Each of the 17 crystals of space group I4mm in the table was calculated with PET-MAD-S 1.6 in UPET 0.3.1, and the table gives the resulting elastic constant C44, elastic constant C13 and volume per atom.

```
crystal     C44 (GPa)  C13 (GPa)  volume per atom (Å³)
ScAlGaN3        195.1      153.6                 9.729
Ta2W2Mo          79.9      137.9                16.627
V3W2MoSi3        83.7      136.1                13.859
TaNbWC3          78.6      125.2                10.920
Ti3W2MoSi3       59.2      111.7                14.979
LuScInN3        137.2      107.8                12.377
HfTiNbN3         87.2       98.7                10.806
HfTi2CN2        137.5       96.3                10.576
Zr3Hf3TiN7       95.7       81.9                11.619
W2MoSi3Ge3      162.2       80.5                14.165
TiW2Si5Ge       173.4       77.1                13.761
Hf2TiC2N        149.8       70.8                11.518
MoSiGe          174.9       70.5                14.116
BaCu2AsP         34.3       53.0                19.978
SrZnSi3          51.5       39.1                19.047
AlGaInAs3        32.5       33.2                21.622
AlGaInSb3        21.8       23.3                26.922
```

In most pairs of crystals, the one with the larger volume per atom has the lower elastic constant C44. The tendency does not hold for W2MoSi3Ge3 and TaNbWC3. Although the volume per atom of W2MoSi3Ge3 is larger (14.165 Å³ compared with 10.920 Å³), its elastic constant C44 of 162.2 GPa is higher than the 78.6 GPa of TaNbWC3.